# Calculated c-axis lattice thermal conductivity at 300 K and mean nearest-neighbour distance of crystals that contain fluorine

For this report, the c-axis lattice thermal conductivity at 300 K and mean nearest-neighbour distance of 8 crystals that contain fluorine were calculated with PET-MAD-S 1.6 using UPET, and the results are collected in the following table.

| crystal | structure | c-axis lattice thermal conductivity at 300 K (W/(m K)) | mean nearest-neighbour distance (Å) |
|---|---|---|---|
| ZnF2 | rutile | 9 | 2.02 |
| LaOF | R-3m | 5 | 2.46 |
| YOF | R-3m | 5 | 2.32 |
| MgF2 | rutile | 30 | 1.98 |
| CaHgF4 | P4/nmm | 2 | 2.38 |
| LaSF | P4/nmm | 4 | 2.71 |
| CaF2 | rutile | 9 | 2.25 |
| CaHgF4 | P4/mmm | 2 | 2.37 |

The mean nearest-neighbour distance and the c-axis lattice thermal conductivity at 300 K appear to be inversely linked, since a larger mean nearest-neighbour distance generally comes with a lower c-axis lattice thermal conductivity at 300 K in this set. One exception can be seen when comparing LaOF with CaHgF4 (P4/mmm). Although LaOF has the larger mean nearest-neighbour distance (2.46 Å against 2.37 Å), its c-axis lattice thermal conductivity at 300 K of 5 W/(m K) is higher than that of CaHgF4 (P4/mmm), which is 2 W/(m K).